The mean nearest-neighbour distance, density and formation energy of crystals that contain carbon, calculated

The table gives mean nearest-neighbour distance, density and formation energy for 17 crystals that contain carbon, calculated with r2SCAN in VASP 6.6.1. Unlike the other columns, mean atomic mass follows from the formula alone.

\begin{tabular}{lrrrrr}
\hline
crystal & structure & mean nearest-neighbour distance (Å) & density (g/cm³) & formation energy (eV/atom) & mean atomic mass (u) \\
\hline
Si5C7 & Pm & 1.73 & 3.31 & 0.4895 & 18.7 \\
Si8GeSn2C & Cm & 2.28 & 3.46 & 0.3470 & 45.6 \\
Si6Ge2Sn3C & Cm & 2.32 & 4.33 & 0.3171 & 56.8 \\
Si8Ge3C & Cm & 2.22 & 3.17 & 0.2663 & 37.9 \\
AlFe3C & Pm-3m & 2.05 & 6.28 & -0.0066 & 41.3 \\
V2WC3 & P-62c & 2.14 & 9.21 & -0.1810 & 53.6 \\
TaW2Mo3C6 & P3m1 & 2.20 & 11.88 & -0.2254 & 75.7 \\
TiSi4C5 & R3m & 1.90 & 3.36 & -0.2977 & 22.0 \\
HfAlWC & P-6m2 & 2.34 & 11.42 & -0.4254 & 100.3 \\
TaVMoC2 & R3m & 2.12 & 10.18 & -0.4691 & 70.4 \\
LiBC & P6\_3/mmc & 1.84 & 2.17 & -0.5081 & 9.9 \\
TiAlMoC & P-3m1 & 2.27 & 5.62 & -0.5400 & 45.7 \\
Zr3W3C5 & Cm & 2.12 & 10.65 & -0.5484 & 80.5 \\
Ta3Nb3C4N2 & Pm & 2.12 & 10.39 & -0.6341 & 74.8 \\
Hf2TaNbWC5 & Cm & 2.23 & 12.70 & -0.7550 & 87.5 \\
Hf2Mo2CN3 & R-3m & 2.21 & 11.36 & -0.8948 & 75.4 \\
Ti3TaC4 & Pm-3m & 2.19 & 7.41 & -1.0282 & 46.6 \\
\hline
\end{tabular}

Of the crystals listed, Hf2TaNbWC5 has the highest density (12.70 g/cm³). The lowest belongs to LiBC (2.17 g/cm³). Crystals with a higher density mostly have a higher mean atomic mass as well. Not every pair follows the tendency. AlFe3C has a higher density than Si6Ge2Sn3C (6.28 g/cm³ and 4.33 g/cm³), but its mean atomic mass is lower (41.3 u and 56.8 u). More room per atom makes Si6Ge2Sn3C less dense than AlFe3C: 21.786 Å³, compared with 10.916 Å³. That outweighs the greater mean atomic mass of Si6Ge2Sn3C, since density is mean atomic mass divided by volume per atom. Among the crystals, the 5 that contain silicon average 3.53 g/cm³ in density. The others average 9.11 g/cm³.